For 11 crystals of space group P2/m that contain nitrogen, the lattice parameter a and lattice parameter b were calculated with LDA. The calculations were run in SIESTA, and the results are collected in the table below.

```
crystal	a (Å)	b (Å)
Nb7MoN8	5.3443	3.066
HfNb7N8	5.3838	3.089
TiNb7N8	5.3179	3.056
NbMo3N4	4.9081	2.846
Y2GaInN4	5.5058	3.344
ScAl2InN4	5.2129	3.041
TaMo3N4	4.8944	2.847
YSc2InN4	5.5838	3.254
YAl2InN4	5.3157	3.130
Al2GaInN4	5.1886	2.994
VMo3N4	4.8435	2.795
```

In general, the lattice parameter a rises with the lattice parameter b, though not in every case. YAl2InN4 and Nb7MoN8 run against this tendency. YAl2InN4 has the larger lattice parameter b (3.130 Å against 3.066 Å), yet its lattice parameter a is smaller (5.3157 Å against 5.3443 Å).

The series VMo3N4 2.795 Å, NbMo3N4 2.846 Å, TaMo3N4 2.847 Å shows the lattice parameter b increasing steadily as one element moves down its group. Averaged over the 3 crystals that contain yttrium, the lattice parameter b is 3.243 Å. The remaining crystals average 2.967 Å. The lattice parameter b ranges from 2.795 Å for VMo3N4 to 3.344 Å for Y2GaInN4.

Whether each of these crystals can actually be made is not shown by such calculations. Some are known only on paper.